The band gaps shown here were calculated for 12 crystals of three elements with VASP at the M06-2X level. The crystal structures had been relaxed with r2SCAN before these calculations. The mean atomic mass is not a calculated result. It follows from the chemical formula.

| crystal | mean atomic mass (u) | band gap (eV) |
|---|---|---|
| Hg3Se2S (P3m1) | 132 | 2.4 |
| Cd3Se2S (P3m1) | 88 | 4.0 |
| Al5GaSb6 (P3m1) | 78 | 3.5 |
| Zn3Se2S (P3m1) | 64 | 5.4 |
| WSnO5 (C2) | 55 | 7.0 |
| Al5GaAs6 (P3m1) | 55 | 4.1 |
| Zn2SO (Pmc2_1) | 45 | 5.2 |
| AlAgO2 (P6_3/mmc) | 42 | 6.5 |
| ZnGeN2 (Pna2_1) | 42 | 6.8 |
| Al5GaP6 (P3m1) | 33 | 4.3 |
| Al5GaN6 (P3m1) | 24 | 7.0 |
| AlB2N3 (P3m1) | 15 | 7.3 |

AlB2N3 and Hg3Se2S mark the two ends of the range in band gap, with 7.3 eV and 2.4 eV. Mean atomic mass and band gap mostly change in opposite directions, with higher mean atomic masses going along with smaller band gaps. WSnO5 and Al5GaP6 go against this. WSnO5 has the higher mean atomic mass (55 u against 33 u), yet its band gap, 7.0 eV, is larger than that of Al5GaP6, 4.3 eV. The mean band gap is 7.0 eV among the 3 crystals that contain nitrogen and 4.7 eV among the others. Going down the group in the series Zn3Se2S 5.4 eV, Cd3Se2S 4.0 eV, Hg3Se2S 2.4 eV, the band gap falls at each step.